I calculated the lattice parameter a and density of 10 crystals of space group P-4m2 that contain nitrogen with PBE in GPAW, and the table below lists the results. The mean atomic mass is not a result of the calculations. It follows directly from the formula. Volumes from PBE are usually a little larger than measured, so the densities are a little too low.

```
crystal   a (Å)  mean atomic mass (u)  density (g/cm³)
AlB3N4     2.68                 14.43            3.415
B2AsN      3.00                 27.64            4.751
Cu2NCl     3.15                 44.14            4.855
GaAlN2     3.19                 31.18            4.533
ScGaN2     3.36                 35.67            4.423
Ga2AsN     3.66                 57.09            5.457
Cu2IN      3.68                 67.00            5.537
Y2AlInN4   3.74                 46.96            5.144
LiAgPbN2   3.88                 70.00            7.445
In2AsN     3.95                 79.64            6.025
```

- There is a tendency for the mean atomic mass to be higher in crystals whose lattice parameter a is larger, but it does not hold for every pair.
- Compare GaAlN2 with Cu2NCl: the first has the larger lattice parameter a (3.19 Å against 3.15 Å) and still the lower mean atomic mass (31.18 u against 44.14 u).
- In2AsN has the largest lattice parameter a in the table, 3.95 Å, and AlB3N4 the smallest, 2.68 Å.